### Values of density, mean nearest-neighbour distance and density of states near the Fermi level for crystals with the rock-salt structure

Values of density, mean nearest-neighbour distance and density of states near the Fermi level are given for 16 crystals with the rock-salt structure. They were obtained from vdW-DF-C09 calculations run in SIESTA 5.4.2. The mean atomic mass is not a calculated result. It follows from the chemical formula.

\begin{tabular}{lrrrr}
\hline
crystal & density (g/cm³) & mean nearest-neighbour distance (Å) & mean atomic mass (u) & DOS within 0.2 eV of the Fermi level (states/eV per atom) \\
\hline
SiC & 3.9 & 2.036 & 20.0 & 0.2 \\
TiN & 5.5 & 2.111 & 30.9 & 0.4 \\
TiC & 5.0 & 2.154 & 29.9 & 0.1 \\
NbN & 8.3 & 2.200 & 53.5 & 0.5 \\
TiSi & 3.9 & 2.530 & 38.0 & 0.3 \\
ScS & 3.7 & 2.581 & 38.5 & 0.5 \\
ScP & 3.5 & 2.632 & 38.0 & 0.1 \\
ScSe & 5.2 & 2.713 & 62.0 & 0.6 \\
GaSe & 5.9 & 2.752 & 74.3 & 0.4 \\
SnP & 5.8 & 2.785 & 74.8 & 0.3 \\
GaSb & 6.6 & 2.887 & 95.7 & 0.6 \\
SnAs & 6.6 & 2.892 & 96.8 & 0.3 \\
GaBi & 8.8 & 2.976 & 139.4 & 0.6 \\
BiSe & 8.3 & 3.068 & 144.0 & 0.7 \\
SnSb & 6.9 & 3.072 & 120.2 & 0.4 \\
InTe & 6.7 & 3.112 & 121.2 & 0.5 \\
\hline
\end{tabular}

Extremes of mean nearest-neighbour distance: maximum 3.112 Å (InTe), minimum 2.036 Å (SiC). Crystals with a larger mean nearest-neighbour distance tend to have a higher mean atomic mass. The trend does not hold for ScP relative to NbN: mean nearest-neighbour distance 2.632 Å against 2.200 Å, mean atomic mass 38.0 u against 53.5 u. The crystal with the larger mean nearest-neighbour distance thus has the lower mean atomic mass. A further exception is SnSb. Its mean nearest-neighbour distance of 3.072 Å is larger than the 2.976 Å of GaBi, yet its mean atomic mass of 120.2 u is lower than the 139.4 u of GaBi. Down the group, the mean nearest-neighbour distance increases at each step: SnP 2.785 Å, SnAs 2.892 Å, SnSb 3.072 Å.